Using VASP at the rev-vdW-DF2 level, we calculated the density of states near the Fermi level and change in volume per atom of 17 point defects in crystals that contain tin. The table summarizes the results.

```
crystal     crystal structure                      defect  DOS within 0.4 eV of the Fermi level (states/eV per atom)  change in volume (%)
Sn                    diamond                    12.5% Al                                                       0.39                 -4.42
CuSn5O6                  P4mm                     16.7% N                                                       0.20                 -2.58
PtSnSe4                  P2/m  As-doped, cell of 24 atoms                                                       0.24                 -2.46
SnO                    P4/nmm  Bi-doped, cell of 32 atoms                                                       0.09                 -1.96
TaSnSe2S2                  Pm   P-doped, cell of 24 atoms                                                       0.31                 -0.63
Cd2Sn2Se3S                 Pm                      25% Ga                                                       0.19                 -0.50
WSnSe4                  P-6m2  Ta-doped, cell of 24 atoms                                                       0.38                 -0.25
PtSnTe2S2                P2/m                      25% Br                                                       0.33                  0.11
WSnTe4                  P-6m2  Bi-doped, cell of 24 atoms                                                       0.40                  0.16
Si2Ge5Sn                 P3m1  Sb-doped, cell of 32 atoms                                                       0.19                  0.38
Si4Ge3Sn                 P3m1                    6.25% Al                                                       0.10                  0.63
MoSnSe4                 P-6m2  Sb-doped, cell of 24 atoms                                                       0.36                  0.64
CuSnO2                   P4mm                      25% Ga                                                       0.18                  0.96
Pt2SnSe6                P-3m1                    12.5% In                                                       0.24                  1.26
Si3Ge5Sn3C               P3m1                      20% Al                                                       0.19                  1.28
GeSnSe4                  P2/m  As-doped, cell of 24 atoms                                                       0.32                  3.50
TiSnSe3S                   Pm                    16.7% As                                                       0.28                  7.06
```

At the extremes of density of states near the Fermi level lie Bi-doped WSnTe4, with 0.40 states/eV per atom, and Bi-doped SnO, with 0.09 states/eV per atom. The density of states near the Fermi level and the change in volume per atom show no clear relation in this table. Averaged over the 3 crystals that contain oxygen, the density of states near the Fermi level is 0.16 states/eV per atom. The remaining crystals average 0.28 states/eV per atom.